The table below gives the maximum atomic spin moment and density of states near the Fermi level of 10 point defects in crystals that contain sulfur, all calculated with r2SCAN in the unnamed code. Bear in mind that the structures were relaxed with a different method, PBEsol, before these runs.

```json
[
  {"crystal": "MnCdSeS", "crystal structure": "R3m", "defect": "Se vacancy, cell of 31 atoms", "max. spin moment of an atom (μB)": 4.3, "DOS within 0.4 eV of the Fermi level (states/eV per atom)": 0.04},
  {"crystal": "Nb3CrS6", "crystal structure": "P6_322", "defect": "Cr-on-Nb antisite (site 2 of 2), cell of 40 atoms", "max. spin moment of an atom (μB)": 2.8, "DOS within 0.4 eV of the Fermi level (states/eV per atom)": 0.18},
  {"crystal": "CoSbS", "crystal structure": "Pmn2_1", "defect": "Mn-doped, cell of 24 atoms", "max. spin moment of an atom (μB)": 2.0, "DOS within 0.4 eV of the Fermi level (states/eV per atom)": 0.23},
  {"crystal": "VTl2CS", "crystal structure": "P-6m2", "defect": "N-doped, cell of 35 atoms", "max. spin moment of an atom (μB)": 1.1, "DOS within 0.4 eV of the Fermi level (states/eV per atom)": 0.24},
  {"crystal": "Cr2FeS4", "crystal structure": "spinel", "defect": "Cr vacancy, cell of 27 atoms", "max. spin moment of an atom (μB)": 3.3, "DOS within 0.4 eV of the Fermi level (states/eV per atom)": 0.27},
  {"crystal": "Mn2SeS", "crystal structure": "C2/m", "defect": "P-doped, +3.6% biaxial strain in the (11-20) plane, cell of 36 atoms", "max. spin moment of an atom (μB)": 4.2, "DOS within 0.4 eV of the Fermi level (states/eV per atom)": 0.32},
  {"crystal": "LaCrAsS", "crystal structure": "P4/nmm", "defect": "La vacancy, cell of 31 atoms", "max. spin moment of an atom (μB)": 3.2, "DOS within 0.4 eV of the Fermi level (states/eV per atom)": 0.36},
  {"crystal": "VS2", "crystal structure": "–", "defect": "Hf-doped, sheet, cell of 36 atoms", "max. spin moment of an atom (μB)": 0.8, "DOS within 0.4 eV of the Fermi level (states/eV per atom)": 0.40},
  {"crystal": "Co3S4", "crystal structure": "Fd-3m", "defect": "Co-on-S antisite, cell of 28 atoms", "max. spin moment of an atom (μB)": 2.1, "DOS within 0.4 eV of the Fermi level (states/eV per atom)": 0.55},
  {"crystal": "NdS", "crystal structure": "rock salt", "defect": "Nd vacancy, cell of 31 atoms", "max. spin moment of an atom (μB)": 3.3, "DOS within 0.4 eV of the Fermi level (states/eV per atom)": 1.06}
]
```

The density of states near the Fermi level ranges from 0.04 states/eV per atom for the Se vacancy in MnCdSeS up to 1.06 states/eV per atom for the Nd vacancy in NdS. There is no obvious link between the density of states near the Fermi level and the maximum atomic spin moment here.